Calculated band gaps for crystals that contain strontium

The table below lists the band gaps of 12 crystals that contain strontium, calculated with HSE06@PBE in GPAW. The crystal structures had been relaxed with r2SCAN before these calculations were carried out. No calculation was needed for the mean atomic mass, which is obtained from the formula.

| crystal | band gap (eV) | mean atomic mass (u) |
|---|---|---|
| SrCaC2O6 (Pmc2_1) | 6.881 | 24.77 |
| Sr2HfGeO6 (Fm-3m) | 6.427 | 52.24 |
| KSrCl3 (P4/mbm) | 6.036 | 46.61 |
| Sr2HfSnO6 (Fm-3m) | 5.808 | 56.84 |
| Sr4MgCdSi4O14 (P-4) | 5.621 | 34.31 |
| SrHfO3 (P4/mbm) | 5.525 | 62.82 |
| BaSrZrHfO6 (F-43m) | 5.270 | 59.07 |
| Sr2SnO4 (I4/mmm) | 4.483 | 51.14 |
| SrSn2PbO6 (P-6m2) | 4.030 | 62.82 |
| SrAg2O2 (I4_1/amd) | 2.613 | 67.07 |
| Sr4As2O (I4/mmm) | 1.959 | 73.76 |
| Sr3AlAs3 (Cmce) | 1.655 | 73.52 |

SrCaC2O6 has the largest band gap in the table, at 6.881 eV, whereas the smallest band gap belongs to Sr3AlAs3, at 1.655 eV. If the crystals are compared in pairs, the one with the higher mean atomic mass usually has the smaller band gap. The trend does not hold everywhere. Compare Sr2HfGeO6 and Sr4MgCdSi4O14, with a mean atomic mass of 52.24 u and 34.31 u respectively. Although Sr2HfGeO6 has the higher mean atomic mass, its band gap of 6.427 eV is larger than the 5.621 eV found for Sr4MgCdSi4O14. Of the crystals in the table, 4 contain hafnium. Their mean band gap is 5.758 eV, whereas that of the rest is 4.160 eV. Some of the crystals considered here are hypothetical, and calculations of this sort do not reveal which of them could be made.